Included here are 6 crystals of three elements, each with its effective electron mass and birefringence. The calculations were carried out in VASP 6.6.1 at the PBEsol level. The crystal structures had been relaxed beforehand with PBE, not with the method used for these calculations.

```
crystal           electron mass (mₑ)  birefringence, extraordinary less ordinary index
ScInN2 (R-3m)                    0.7                                           −0.0723
SrPbCl4 (R-3m)                   0.8                                           −0.0155
SiGe5N8 (I-4)                    0.2                                           −0.0040
Na3NbSe4 (I-43m)                 0.9                                            0.0000
BaSr3F8 (Pm-3m)                  0.5                                            0.0000
Sr3CdF8 (Pm-3m)                  0.6                                            0.0000
```

No consistent link between birefringence and effective electron mass is apparent in these data.